# Results for films that contain manganese (maximum atomic spin moment and work function)

What follows are calculated maximum atomic spin moment and work function for 6 films that contain manganese. I did the calculations in SIESTA at the vdW-DF-C09 level. The atomic positions and cells were taken from a prior PBEsol relaxation.

| crystal | crystal structure | film | max. spin moment of an atom (μB) | work function (eV) |
|---|---|---|---|---|
| MnB(001) | Pnma | 8.1 Å | 2.23 | 4.808 |
| Mn3Sn(0001) | P6_3/mmc | 6.4 Å | 2.39 | 4.399 |
| Mn2NiPd(110) | P4/mmm | 4.1 Å | 3.89 | 4.346 |
| MnGaNi2(100) | I4/mmm | 5.6 Å | 3.93 | 4.316 |
| BaMn2P2(101) | I4/mmm | 7.2 Å | 2.83 | 3.669 |
| MnO(001) | rock salt | 4.3 Å | 4.42 | 3.012 |

As far as I can see, maximum atomic spin moment tends to drop as work function rises in this set. An exception I noticed is Mn2NiPd(110): its work function of 4.346 eV is above the 3.669 eV of BaMn2P2(101), but its maximum atomic spin moment, 3.89 μB, is larger than the 2.83 μB I get for BaMn2P2(101). Of all the crystals here, MnO(001) has the largest maximum atomic spin moment, 4.42 μB, and MnB(001) the smallest maximum atomic spin moment, 2.23 μB. The maximum atomic spin moment of Mn3Sn(0001) is 2.39 μB and that of Mn2NiPd(110) is 3.89 μB, even though their work functions are nearly equal (4.399 eV and 4.346 eV).